**Minimum optical phonon frequency, shear modulus and volume per atom across crystals of space group C2/m**

The table below lists the minimum optical phonon frequency, shear modulus and volume per atom of 13 crystals of space group C2/m. All values were calculated with PET-OMAD-S in UPET.

<table>
<tr><th>crystal</th><th>min. optical phonon at Γ (cm⁻¹)</th><th>shear modulus (GPa)</th><th>volume per atom (Å³)</th></tr>
<tr><td>ZrTi5N6</td><td>161</td><td>147</td><td>9.74</td></tr>
<tr><td>Ti4Ta3VC8</td><td>136</td><td>165</td><td>10.15</td></tr>
<tr><td>HfTiN2</td><td>126</td><td>150</td><td>10.42</td></tr>
<tr><td>Hf3Ti2MoN6</td><td>−119</td><td>143</td><td>10.50</td></tr>
<tr><td>Hf3Ti2NbN6</td><td>55</td><td>149</td><td>10.60</td></tr>
<tr><td>TiO2</td><td>115</td><td>62</td><td>11.79</td></tr>
<tr><td>Y2Sc2InN5</td><td>99</td><td>112</td><td>12.70</td></tr>
<tr><td>Zr6C5</td><td>182</td><td>128</td><td>13.99</td></tr>
<tr><td>In2PdPt</td><td>75</td><td>27</td><td>17.77</td></tr>
<tr><td>Pt2IrTe6</td><td>49</td><td>26</td><td>24.35</td></tr>
<tr><td>Cd3SnTe2Se2</td><td>38</td><td>24</td><td>25.50</td></tr>
<tr><td>Pb6Te3Se2S</td><td>33</td><td>22</td><td>30.37</td></tr>
<tr><td>NaTlSb2Te4</td><td>45</td><td>17</td><td>31.69</td></tr>
</table>

The shear modulus ranges from 17 GPa for NaTlSb2Te4 to 165 GPa for Ti4Ta3VC8. The volume per atom and the shear modulus tend to move in opposite directions. HfTiN2 and ZrTi5N6 run against this tendency. HfTiN2 has the larger volume per atom (10.42 Å³ against 9.74 Å³), yet its shear modulus is higher (150 GPa against 147 GPa). The mean shear modulus is 22 GPa for the 4 crystals that contain tellurium. It is 120 GPa for all other crystals in the table. Negative entries in the phonon table are to be read as imaginary frequencies. An imaginary frequency means that the structure cannot remain stable in this form. Whether each of these crystals can actually be made is not shown by such calculations. Some are known only on paper.